Table of mean nearest-neighbour distance, density and lattice parameter c for crystals of space group Imma that contain ruthenium

This table gives the mean nearest-neighbour distance, density and lattice parameter c of 8 crystals of space group Imma that contain ruthenium. The values are results of calculations with PBEsol in the unnamed code.

| crystal | mean nearest-neighbour distance (Å) | density (g/cm³) | c (Å) |
|---|---|---|---|
| FeRu2Sn3 | 2.6394 | 9.0 | 5.3495 |
| SrRuSe3 | 2.6141 | 6.5 | 7.8694 |
| Fe2RuSn3 | 2.5980 | 8.8 | 5.3606 |
| NbCoRu | 2.5535 | 10.2 | 6.8987 |
| SrRuS3 | 2.4597 | 4.8 | 6.8986 |
| RuPbO3 | 2.0898 | 9.8 | 5.6378 |
| SrRuO3 | 2.0716 | 6.6 | 5.5848 |
| CaRuO3 | 2.0319 | 5.6 | 5.4568 |

No clear connection between the density and the lattice parameter c can be seen here.